Results for crystals of space group P3m1: minimum direct gaps

The table below lists the minimum direct gaps of 13 crystals of space group P3m1, calculated with PBE0 in VASP. The underlying structures are those obtained from an earlier relaxation with PBE+D3(BJ). Unlike the other columns, the mean atomic mass is derived from the formula alone and not from the calculations.

| crystal | minimum direct gap (eV) | mean atomic mass (u) |
|---|---|---|
| Hf3Se5S | 2.706 | 107 |
| Ga3InS4 | 2.861 | 57 |
| Ga3InSe2S2 | 2.503 | 68 |
| Zn3In2S6 | 1.533 | 56 |
| WMoSe2S2 | 2.583 | 84 |
| TiSn3Se6S2 | 1.758 | 78 |
| HfTiSn3Se5S5 | 1.451 | 76 |
| Ga3InTeSe3 | 1.796 | 86 |
| GaInTeSe | 1.381 | 98 |
| ZrSnSe3S | 2.311 | 80 |
| Ga3InSe4 | 2.053 | 80 |
| TiSn2Se3S3 | 1.781 | 69 |
| Ga4Tl4Se5S3 | 1.294 | 99 |

No clear relation between minimum direct gap and mean atomic mass can be seen in this table. The minimum direct gap ranges from 1.294 eV for Ga4Tl4Se5S3 to 2.861 eV for Ga3InS4.